Listed: outward shift of the neighbours, density of states near the Fermi level and maximum shift of a host atom of 13 point defects in crystals that contain strontium. All values were calculated with PBE in Quantum ESPRESSO.

| crystal | crystal structure | defect | mean outward shift of neighbours (Å) | DOS within 0.4 eV of the Fermi level (states/eV per atom) | max. shift of a host atom (Å) |
|---|---|---|---|---|---|
| Sr3Mg2Zr3 | P-4m2 | Mg vacancy (8-fold site), cell of 31 atoms | −0.1 | 1.45 | 0.776 |
| Sr2Co2O5 | P4/mmm | O vacancy (next to 2 Co), cell of 35 atoms | 0.0 | 0.56 | 0.149 |
| SrPd2Ge2 | I4/mmm | Pd-on-Ge antisite, cell of 25 atoms | 0.1 | 0.54 | 0.150 |
| SrPd2As2 | I4/mmm | As vacancy, cell of 24 atoms | 0.4 | 0.46 | 0.494 |
| SrPd2 | cubic Laves | Sr vacancy, cell of 23 atoms | −0.1 | 0.45 | 0.487 |
| SrPtSi | P2_13 | Si vacancy, cell of 23 atoms | 0.0 | 0.42 | 0.191 |
| Sr2TiRuO6 | P4/mmm | O vacancy (next to 2 Ti), cell of 29 atoms | 0.1 | 0.32 | 0.331 |
| Sr3Ti2NbO9 | P4/mmm | O vacancy (site 3 of 4), cell of 29 atoms | 0.0 | 0.29 | 0.110 |
| SrAl4 | I4/mmm | Sr vacancy, cell of 24 atoms | 0.0 | 0.29 | 0.059 |
| BaSrNb2O6 | P4/mmm | O vacancy (site 3 of 3), cell of 29 atoms | 0.0 | 0.28 | 0.052 |
| SrAuSi3 | I4mm | Si-on-Au antisite, cell of 25 atoms | 0.0 | 0.26 | 0.055 |
| SrCaCu2O4 | P4/mmm | Ca-on-Sr antisite, cell of 32 atoms | −0.1 | 0.19 | 0.072 |
| Sr2AgAuP2 | P-6m2 | P-on-Ag antisite, cell of 24 atoms | 0.1 | 0.13 | 0.084 |

The density of states near the Fermi level of the Mg vacancy in Sr3Mg2Zr3, 1.45 states/eV per atom, is the highest density of states near the Fermi level in the table. At the other end stands the P-on-Ag antisite in Sr2AgAuP2 with 0.13 states/eV per atom. Where the maximum shift of a host atom is larger, the density of states near the Fermi level is mostly higher too. The Sr vacancy in SrPd2 and the O vacancy in Sr2Co2O5 run against this. The Sr vacancy in SrPd2 has the larger maximum shift of a host atom (0.487 Å against 0.149 Å), but its density of states near the Fermi level, 0.45 states/eV per atom, is lower than the 0.56 states/eV per atom of the O vacancy in Sr2Co2O5.